**Table of shear modulus, Poisson's ratio and longitudinal speed of sound for crystals that contain iridium**

The table lists shear modulus, Poisson's ratio and longitudinal speed of sound for 9 crystals that contain iridium, calculated with PBEsol in the unnamed code.

| crystal | shear modulus (GPa) | Poisson's ratio | longitudinal speed of sound (km/s) |
|---|---|---|---|
| Co2IrSn3 (Cmmm) | 80.5 | 0.279 | 4.99 |
| IrW3O8 (Immm) | 102.2 | 0.338 | 6.17 |
| TiAgIr2 (P4/mmm) | 119.1 | 0.296 | 5.18 |
| NbIr (P4/mmm) | 118.0 | 0.316 | 5.37 |
| IrGe (C2/m) | 91.0 | 0.306 | 4.84 |
| Ir3Si (Cu3Au type) | 150.7 | 0.302 | 5.37 |
| PtIrWMo (Pmm2) | 192.2 | 0.260 | 5.62 |
| PtRhIr2 (I4/mmm) | 179.9 | 0.275 | 5.38 |
| CuIr2 (I4/mcm) | 54.3 | 0.410 | 4.39 |

Shear modulus and Poisson's ratio tend to move in opposite directions in this table. The tendency does not hold for NbIr compared with Co2IrSn3. Although the shear modulus of NbIr is higher (118.0 GPa against 80.5 GPa), its Poisson's ratio, 0.316, is higher than the 0.279 of Co2IrSn3. Poisson's ratio ranges from 0.260 for PtIrWMo to 0.410 for CuIr2.